Films that contain tantalum and their calculated ionisation energy and band gap

The table lists the ionisation energy and band gap of 9 films that contain tantalum, calculated with r2SCAN in the unnamed plane-wave code.

```
crystal,crystal structure,film,ionisation energy (eV),band gap (eV)
TaC(110),zinc blende,6.8 Å,4.335,0.3
TaInSe2S2(001),P2_1/c,9.5 Å,5.086,0.4
Ta2O5(010),Pmmn,13.1 Å,5.873,1.6
LaTaO4(110),Cmc2_1,11.4 Å,5.920,4.5
TaCrO4(110),I4_1md,7.0 Å,6.830,1.8
LiTaO3(11-20),R3c,10.3 Å,7.119,4.0
LaTaSi2O8(100),I-4m2,10.3 Å,7.165,3.4
Li2TaSbO6(11-20),R-3,10.4 Å,7.449,3.0
LuTaO4(010),Pc,15.1 Å,7.640,4.2
```

LuTaO4(010) has the highest ionisation energy in the table (7.640 eV), and TaC(110) the lowest ionisation energy (4.335 eV). For the majority of entries, a larger band gap is accompanied by a higher ionisation energy. Comparing LaTaO4(110) with Li2TaSbO6(11-20) gives a counterexample. The band gap of LaTaO4(110) (4.5 eV) exceeds that of Li2TaSbO6(11-20) (3.0 eV), while the ionisation energy of LaTaO4(110) (5.920 eV) is lower than that of Li2TaSbO6(11-20) (7.449 eV).